## Calculated maximum atomic spin moments for crystals of space group P3m1

We now look at 7 crystals of space group P3m1. Their maximum atomic spin moments, as given below, come from PW91 calculations carried out in GPAW. The crystal structures used here had been relaxed beforehand with PBEsol. The mean atomic mass is not a calculated result. It follows directly from the chemical formula.

| crystal | max. spin moment of an atom (μB) | mean atomic mass (u) |
|---|---|---|
| Co5Au4Sn3 | 1.637 | 120 |
| CoIrRu | 1.239 | 117 |
| Mn2HgTe2Se | 4.274 | 107 |
| Co5Ni2Pt3 | 1.871 | 100 |
| HfCrWN3 | 2.070 | 76 |
| HfTiCrN3 | 2.057 | 53 |
| MgCu3O4 | 0.000 | 35 |

The maximum atomic spin moment does not follow the mean atomic mass in any clear way across this table. The maximum atomic spin moment ranges from 0.000 μB for MgCu3O4 up to 4.274 μB for Mn2HgTe2Se.